# Values of minimum optical phonon frequency and transverse speed of sound in crystals of space group Fm-3m that contain tungsten

This entry gives the calculated minimum optical phonon frequency and transverse speed of sound for 9 crystals of space group Fm-3m that contain tungsten, obtained with PET-OMat-S in UPET.

| crystal | min. optical phonon at Γ (cm⁻¹) | transverse speed of sound (km/s) |
|---|---|---|
| Rh7W | 86.66 | 3.25 |
| Co7W | 92.12 | 3.09 |
| Ni7W | 92.77 | 2.93 |
| Sr2PdWO6 | -182.82 | 2.74 |
| Pd7W | 22.77 | 2.42 |
| Ir7W | 88.52 | 3.06 |
| ZnWPb2O6 | -144.67 | 2.08 |
| K2WSnO6 | 123.96 | 4.03 |
| Rb2WCl6 | 26.87 | 1.20 |

The table places K2WSnO6 at the top in minimum optical phonon frequency with 123.96 cm⁻¹ and Sr2PdWO6 at the bottom with -182.82 cm⁻¹. The table shows a tendency for the transverse speed of sound to be higher when the minimum optical phonon frequency is higher. One exception involves Ni7W and Rh7W. The minimum optical phonon frequency of Ni7W (92.77 cm⁻¹) exceeds that of Rh7W (86.66 cm⁻¹), while its transverse speed of sound (2.93 km/s) is lower than that of Rh7W (3.25 km/s). Averaged over the 3 crystals that contain oxygen, the minimum optical phonon frequency is -67.84 cm⁻¹. The remaining crystals average 68.28 cm⁻¹. A negative value in the phonon table marks an imaginary frequency, and an imaginary frequency shows that the structure is not stable in this form.